Below are 8 crystals that contain niobium with their density, mean nearest-neighbour distance, formation energy and maximum atomic spin moment. The values come from calculations with PBEsol, run in the unnamed plane-wave code.

```
crystal        structure  density (g/cm³)  mean nearest-neighbour distance (Å)  formation energy (eV/atom)  max. spin moment of an atom (μB)
TiNbCo8W2           P3m1             11.5                                2.436                     -0.1376                              0.09
Hf2Ti4TaNbO16       Imm2              6.6                                1.971                     -3.0976                              0.36
TiNbAl2Co8          P3m1              7.9                                2.415                     -0.3158                              0.71
TiNb2VSe8             Cm              5.2                                2.435                     -0.6378                              1.08
Hf2NbVO8             I-4              8.2                                1.942                     -2.9867                              1.36
Nb4CrN5           I4/mmm              8.0                                2.121                     -1.0421                              2.21
ErNbO4             I-4m2              6.2                                2.005                     -2.9932                              2.85
NbFeO4              Cmmm              5.4                                1.980                     -2.0561                              3.64
```

TiNbCo8W2 has the largest mean nearest-neighbour distance in the table, 2.436 Å. Hf2NbVO8 has the smallest mean nearest-neighbour distance, 1.942 Å. Most pairs of crystals follow one pattern. The one with the higher formation energy also has the larger mean nearest-neighbour distance. TiNbAl2Co8 and TiNb2VSe8 go against this. The formation energy of TiNbAl2Co8 is higher, -0.3158 eV/atom against -0.6378 eV/atom. Yet its mean nearest-neighbour distance is smaller, 2.415 Å against 2.435 Å.

Calculations of this kind do not show whether all of these crystals can be made. Some exist only on paper.